The following table collects volume per atom and minimum optical phonon frequency for 20 crystals that contain vanadium. These are calculated values, obtained with PBEsol using the unnamed code. The mean atomic mass in the table is not a result of the calculations. It follows directly from the formula.

```
crystal               volume per atom (Å³)  min. optical phonon at Γ (cm⁻¹)  mean atomic mass (u)
VW3Si6Ge2 (C2/m)                      13.6                               99                 76.35
V2Pd (P4/nmm)                         13.5                               89                 69.43
V4C3 (Cmmm)                            9.7                              231                 34.26
VMnB2 (Amm2)                           8.4                              258                 31.88
YScV2O8 (I-4)                         10.9                              156                 30.31
TaNbVC2 (R3m)                         11.7                              121                 69.76
Ti2VC3 (Immm)                          9.5                              240                 30.45
V6SnPb (Pm-3)                         15.0                               78                 78.95
VCoSi (half-Heusler)                  12.9                              308                 45.99
VSi2 (Cmcm)                           12.7                              154                 35.70
TaVN (P3m1)                           11.8                              170                 81.97
BiVO4 (I4_1/amd)                      14.2                               70                 53.99
TaVB2 (P-6m2)                         13.1                              215                 63.38
V2O5 (Pmmn)                           12.7                               63                 25.98
V4C3O (Cmmm)                           8.8                              181                 31.98
Nb7V (I4/mmm)                         17.0                              108                 87.66
ScVO4 (I4_1/amd)                      11.6                              100                 26.65
TiVB2 (P4/mmm)                        10.4                              240                 30.11
VW3 (Cmmm)                            15.0                               99                150.62
V3As (Pm-3n)                          12.7                              153                 56.94
```

If we compare the mean atomic mass with the volume per atom, we see a general tendency for a higher mean atomic mass to come with a larger volume per atom. The tendency is not without exceptions. Compare V4C3 with V2O5: the mean atomic mass of V4C3, 34.26 u, is higher than the 25.98 u of V2O5, and yet the volume per atom of V4C3, 9.7 Å³, is smaller than that of V2O5, 12.7 Å³.

The volume per atom of Nb7V, 17.0 Å³, is the largest in the table, while that of VMnB2, 8.4 Å³, is the smallest. The 4 crystals that contain carbon have a mean volume per atom of 9.9 Å³, while the others average 12.8 Å³.